Computed shear modulus, maximum zone-centre phonon frequency without LO shift and lattice parameter a of crystals with the Heusler structure

This table covers 10 crystals with the Heusler structure. Their shear modulus, maximum zone-centre phonon frequency without LO shift and lattice parameter a were obtained from calculations with PBEsol in Quantum ESPRESSO. Unlike the other columns, the mean atomic mass derives from the formula rather than from the calculations.

| crystal | shear modulus (GPa) | max. phonon at Γ, no LO shift (cm⁻¹) | a (Å) | mean atomic mass (u) |
|---|---|---|---|---|
| VGaFe2 | 134.4 | 307.1 | 5.6410 | 58 |
| HfInAu2 | 30.4 | 128.4 | 6.6842 | 172 |
| ScAlPd2 | 43.2 | 271.8 | 6.3012 | 71 |
| HfInAg2 | 29.4 | 139.6 | 6.6679 | 127 |
| VAlFe2 | 148.9 | 391.0 | 5.6379 | 47 |
| LiCu2Si | 63.5 | 452.7 | 5.6678 | 41 |
| Ni2AgSn | 35.0 | 211.3 | 6.0845 | 86 |
| NbGaFe2 | 123.5 | 280.8 | 5.8390 | 69 |
| HfInCu2 | 56.2 | 175.2 | 6.3041 | 105 |
| TiNbRu2 | 73.8 | 215.4 | 6.1867 | 86 |

VAlFe2 shows the highest shear modulus in the table (148.9 GPa), while HfInAg2 shows the lowest shear modulus (29.4 GPa). As the shear modulus increases, the lattice parameter a tends to decrease. Take HfInCu2 and Ni2AgSn. The shear modulus of HfInCu2 is higher, 56.2 GPa against 35.0 GPa, but its lattice parameter a, 6.3041 Å, is larger than that of Ni2AgSn, 6.0845 Å. Replacing one element by the heavier members of its group does not change the shear modulus in a single direction: HfInCu2 56.2 GPa, HfInAg2 29.4 GPa, HfInAu2 30.4 GPa.